Calculated values (WC, SIESTA) of the minimum direct gap and electron affinity for 11 films that contain silicon follow.

| crystal | crystal structure | film | minimum direct gap (eV) | electron affinity (eV) |
|---|---|---|---|---|
| Si7C(11-20) | P3m1 | 7.3 Å | 0.5 | 4.4 |
| SnSiO4(010) | Cmmm | 9.7 Å | 1.1 | 6.1 |
| Si3N4(0001) | P6_3/m | 4.4 Å | 1.2 | 4.7 |
| SiGe(110) | zinc blende | 7.9 Å, H-capped | 1.3 | 3.3 |
| Si3F(111) | – | 10 Å, H-capped, F at the surface | 1.3 | 5.8 |
| Si3Br(111) | – | 10 Å, H-capped, Br at the surface | 1.4 | 4.4 |
| Si3Cl(111) | – | 10 Å, H-capped, Cl at the surface | 1.4 | 4.7 |
| SiGe2Sn(11-20) | R3m | 6.2 Å, H-capped | 1.5 | 3.4 |
| Si3H(111) | – | 10 Å, H-capped, H at the surface | 1.7 | 3.8 |
| Si3Sn(100) | Pmn2_1 | 4.0 Å, H-capped | 2.0 | 3.0 |
| Y2Si3N4O3(100) | P-42_1m | 3.8 Å | 2.7 | 2.2 |

On the whole, as minimum direct gap rises, electron affinity falls, with some departures. Compare Si3F(111) with Si7C(11-20): minimum direct gap 1.3 eV against 0.5 eV, electron affinity 5.8 eV against 4.4 eV. The minimum direct gap of Si3F(111) is larger, yet its electron affinity is larger. Likewise, Si3Br(111) and SiGe(110) do not follow the trend. Of the two, Si3Br(111) has the larger minimum direct gap (1.4 eV against 1.3 eV), while its electron affinity, 4.4 eV, is larger than the 3.3 eV of SiGe(110). The largest electron affinity in the table belongs to SnSiO4(010) (6.1 eV), the smallest to Y2Si3N4O3(100) (2.2 eV).